This entry records the change in volume per atom, distance to the site's neighbours and substitution energy of 6 point defects in crystals that contain nitrogen. The values came from HSE06 calculations run in the unnamed code.

| crystal | crystal structure | defect | change in volume (%) | mean distance to neighbours (Å) | substitution energy (eV) |
|---|---|---|---|---|---|
| NbN | NiAs type | F-doped, cell of 36 atoms | 1.2 | 2.30 | 2.053 |
| Zr3SiGe2N8 | Imm2 | Nb-doped, cell of 28 atoms | −0.8 | 2.13 | 1.396 |
| MoN | P6_3mc | Ag-doped, cell of 32 atoms | 1.9 | 2.31 | 4.656 |
| ZrN | rock salt | Sb-doped, cell of 32 atoms | 1.4 | 2.30 | 7.388 |
| ZrHfN2 | P-6m2 | W-doped, cell of 36 atoms | −1.1 | 2.21 | 3.688 |
| TiN | rock salt | Lu-doped, cell of 32 atoms | 2.7 | 2.21 | 0.845 |

In most cases, a crystal with a larger distance to the site's neighbours also showed a higher substitution energy. Against this tendency, the substitution energy of F-doped NbN (2.053 eV) was lower than that of W-doped ZrHfN2 (3.688 eV), even though F-doped NbN had the larger distance to the site's neighbours (2.30 Å against 2.21 Å). The distance to the site's neighbours ranged from 2.13 Å for Nb-doped Zr3SiGe2N8 up to 2.31 Å for Ag-doped MoN.